**Table of formation energy and mean nearest-neighbour distance for crystals that contain rhenium**

This entry gives the calculated formation energy and mean nearest-neighbour distance for 20 crystals that contain rhenium, obtained with r2SCAN in VASP 6.6.1. The formula gives the mean atomic mass directly. It is not an outcome of the calculations.

```
crystal	formation energy (eV/atom)	mean nearest-neighbour distance (Å)	mean atomic mass (u)
TaReW2 (F-43m)	-0.18	2.75	183.71
Re3WTe4S4 (R3m)	-0.47	2.50	115.09
Re3Si (Pm-3n)	0.22	2.49	146.68
Ba2LiReO6 (Fm-3m)	-2.58	2.12	56.38
ReW7 (P-4m2)	0.11	2.59	184.14
Re3P (I-42m)	-0.04	2.42	147.40
GaRe3 (I4/mmm)	0.25	2.68	157.09
NbReW (Cmme)	-0.09	2.71	154.32
ReW3O12 (Cm)	-2.13	1.82	58.11
YRe2GeC (Cmcm)	-0.38	2.21	109.19
ZrTi3Re8 (P3m1)	-0.31	2.69	143.71
GaIrRe6 (P4/nmm)	0.07	2.67	172.40
Mn3Al2Re (Amm2)	-0.06	2.45	67.50
ZrRe2 (P6_3/mmc)	-0.43	2.75	154.55
OsRe7 (P-6m2)	-0.03	2.73	186.71
HfRe2 (P6_3/mmc)	-0.46	2.73	183.64
V3Re (P4/mmm)	-0.30	2.60	84.76
GaRe3 (Cmcm)	0.07	2.62	157.09
Al2Re (P6_3/mmc)	0.22	2.54	80.06
ReMoO6 (P4/mbm)	-1.86	1.88	47.27
```

A larger mean nearest-neighbour distance generally goes along with a higher mean atomic mass in this table, although the trend is not strict. Compared with ReW7, NbReW has a larger mean nearest-neighbour distance (2.71 Å against 2.59 Å) and still a mean atomic mass that is lower (154.32 u against 184.14 u). Compare ReW7 and V3Re. Their mean nearest-neighbour distances almost agree, 2.59 Å against 2.60 Å, but their mean atomic masses differ clearly, 184.14 u against 84.76 u.